The table covers 8 crystals that contain nitrogen. Its columns give the band gaps, computed with PW91 in GPAW 26.7.0. The calculations used structures already relaxed with a different method, PBE. Bear in mind that the mean atomic mass is not a computed value. The formula fixes it.

| crystal | band gap (eV) | mean atomic mass (u) |
|---|---|---|
| Si2GeSn3N8 (Pm) | 1.139 | 42.64 |
| B6PN5 (Cm) | 1.415 | 13.82 |
| Ta2Nb2CN3 (P-6m2) | 0.000 | 75.22 |
| ScAlGa2N4 (Cm) | 2.520 | 33.43 |
| HfTiN (Cmmm) | 0.000 | 80.12 |
| HfN (rock salt) | 0.000 | 96.25 |
| Al3Ga2InN6 (P1) | 2.281 | 34.94 |
| Li16Ta2N8O (R-3) | 3.431 | 22.26 |

On the whole, a crystal with a larger band gap has a lower mean atomic mass. This is a tendency, not a law. Compare ScAlGa2N4 and B6PN5. ScAlGa2N4 has the larger band gap, 2.520 eV against 1.415 eV. But its mean atomic mass, 33.43 u, is higher than the 13.82 u of B6PN5.